## Computed electron affinity, band gap, mean nearest-neighbour distance and ionisation energy of sheets that contain chlorine

We calculated the electron affinity, band gap, mean nearest-neighbour distance and ionisation energy of 9 sheets that contain chlorine. The method was PW91, and the program was SIESTA. The results fill the table below.

```
crystal	electron affinity (eV)	band gap (eV)	mean nearest-neighbour distance (Å)	ionisation energy (eV)
CrBr2Cl	4.935	1.5	2.4483	6.5
CrCl3	5.065	1.8	2.3634	6.8
PbCl2	4.407	3.1	2.9558	7.5
Al2Cl5F	2.264	5.3	2.1815	7.6
AlCl3	2.398	5.3	2.3597	7.7
GaCl3	4.117	3.7	2.4143	7.8
ScCl3	4.196	3.8	2.5015	8.0
LuCl3	2.979	5.1	2.6061	8.1
LaCl3	3.663	4.5	2.8175	8.2
```

- As a rule, the band gap goes down as the electron affinity goes up. It is a tendency, not a law.
- The tendency does not hold for CrCl3 and CrBr2Cl. With 5.065 eV against 4.935 eV, CrCl3 has the larger electron affinity, but with 1.8 eV against 1.5 eV, its band gap is larger.
- The electron affinity ranges from 2.264 eV for Al2Cl5F up to 5.065 eV for CrCl3.